## Point defects in crystals that contain zinc: maximum atomic spin moment and maximum gap near the Fermi level

For this report, the maximum atomic spin moment and maximum gap near the Fermi level of 6 point defects in crystals that contain zinc were calculated with r2SCAN+D4 using VASP, and the results are collected in the following table. The geometries were not relaxed as part of these calculations, but had been relaxed beforehand with r2SCAN.

| crystal | crystal structure | defect | max. spin moment of an atom (μB) | max. gap near the Fermi level (eV) |
|---|---|---|---|---|
| Mg4ZnCdO6 | Pm | Mg vacancy (site 2 of 4), cell of 23 atoms | 0.4 | 2.760 |
| MgZnO2 | R-3m | F interstitial, cell of 29 atoms | 0.4 | 1.919 |
| InGaZnO4 | R3m | Sr-doped, cell of 28 atoms | 0.1 | 1.911 |
| Mg2Zn2CdO5 | Cm | Zn vacancy (site 1 of 2), cell of 29 atoms | 0.4 | 1.703 |
| ZnSiO3 | Imm2 | 16.7% N | 0.5 | 1.561 |
| MgZn3O4 | P3m1 | Cu-doped, cell of 32 atoms | 0.7 | 0.529 |

The two ends of the range of maximum gap near the Fermi level are the Mg vacancy in Mg4ZnCdO6, with the largest maximum gap near the Fermi level of 2.760 eV, and Cu-doped MgZn3O4, with the smallest maximum gap near the Fermi level of 0.529 eV. There is a tendency in the table for a larger maximum atomic spin moment to go together with a smaller maximum gap near the Fermi level, even if not every crystal fits it. The Mg vacancy in Mg4ZnCdO6 does not follow this trend, however: its maximum atomic spin moment is larger than that of Sr-doped InGaZnO4 (0.4 μB against 0.1 μB), yet its maximum gap near the Fermi level, 2.760 eV, is larger than the 1.911 eV of Sr-doped InGaZnO4.